All values in the table below are results of calculations with r2SCAN in the unnamed plane-wave code. They give the maximum atomic spin moment and density of states near the Fermi level of 11 point defects in crystals that contain iron.

| crystal | crystal structure | defect | max. spin moment of an atom (μB) | DOS within 0.4 eV of the Fermi level (states/eV per atom) |
|---|---|---|---|---|
| GaFe3Ge2 | P6/mmm | B interstitial, cell of 37 atoms | 2.39 | 0.46 |
| ScFeGe | P-62m | Mo-doped, cell of 27 atoms | 2.93 | 0.54 |
| Fe3Ge | P6_3/mmc | 8.33% Ni | 2.75 | 0.57 |
| FeCo | P2_1/m | Co-on-Fe antisite, cell of 32 atoms | 2.93 | 0.58 |
| GaFe3 | P6_3/mmc | far pair of Ni dopants, cell of 24 atoms | 2.74 | 0.59 |
| FeNi | P4/mmm | Co-doped, cell of 32 atoms | 2.98 | 0.59 |
| Fe6Si | R-3m | close pair of Ru dopants, cell of 28 atoms | 2.79 | 0.60 |
| Al2Fe6C | P4/mmm | Mn-doped, cell of 36 atoms | 2.70 | 0.67 |
| Fe | bcc | Li-doped, cell of 32 atoms | 2.86 | 0.75 |
| AlFe3 | Fm-3m | Ge-doped, cell of 32 atoms | 2.65 | 0.77 |
| ThFe3 | R-3m | 11.1% Hf | 2.76 | 0.85 |

With respect to the maximum atomic spin moment, the extremes are Co-doped FeNi at 2.98 μB and the B interstitial in GaFe3Ge2 at 2.39 μB. For the crystals in the table, the maximum atomic spin moment does not follow the density of states near the Fermi level in any evident way.